This entry collects maximum shift of a host atom and outward shift of the neighbours for 15 point defects in crystals that contain tellurium. None of the values is measured: I calculated all of them in UPET 0.3.1 with PET-OMat-S+D3(BJ).

```
crystal      crystal structure                                                                              defect  max. shift of a host atom (Å)  mean outward shift of neighbours (Å)
Ga2TeSe                  P-6m2                                                        Te vacancy, cell of 31 atoms                            0.4                                 -0.41
Te                      P3_121                                                        Te vacancy, cell of 26 atoms                            0.3                                 -0.19
BiSbTe2Se                  R3m                                          Se vacancy (6-fold site), cell of 29 atoms                            0.2                                 -0.17
Zn4Cd2Te3S3                 Cm                                          Te vacancy (site 1 of 3), cell of 35 atoms                            1.4                                 -0.14
Sb2Te2Se                    P1                                   Sb-on-Te antisite (site 4 of 4), cell of 30 atoms                            0.1                                 -0.12
Al2TeSe                    R3m                                                 Se-on-Te antisite, cell of 52 atoms                            0.1                                 -0.09
BiSb3Te3S3                   –                   Sb-on-S antisite (next to 2 Bi and 1 Sb), sheet, cell of 20 atoms                            0.3                                 -0.03
Sb2Te3                    R-3m  Te vacancy (3-fold site), +2% biaxial strain in the (0001) plane, cell of 34 atoms                            0.2                                 -0.01
MoTeS                    P-3m1              Te vacancy, −0.8% biaxial strain in the (0001) plane, cell of 23 atoms                            0.0                                  0.00
Mo3TeSeS4                   Cm                                    Se-on-S antisite (site 2 of 4), cell of 27 atoms                            0.0                                  0.01
BiSb3Te3Se3                R3m                         Sb-on-Se antisite (next to 3 Bi and 3 Sb), cell of 30 atoms                            0.1                                  0.02
WMoTeSe3                  P3m1                                          Se vacancy (site 2 of 6), cell of 35 atoms                            0.1                                  0.02
MgAg2GeTe4               I-42m                                                 Mg-on-Ag antisite, cell of 32 atoms                            0.1                                  0.03
Cd4TeSeS2                   Pm                    Te-on-Cd antisite (next to 1 S, 1 Se and 2 Te), cell of 32 atoms                            0.5                                  0.05
Ga3InTe4                  P3m1                                                 Te-on-In antisite, cell of 32 atoms                            1.2                                  0.24
```

The largest outward shift of the neighbours in the table belongs to the Te-on-In antisite in Ga3InTe4 (0.24 Å), the smallest to the Te vacancy in Ga2TeSe (-0.41 Å). I find no clear connection between maximum shift of a host atom and outward shift of the neighbours among these crystals.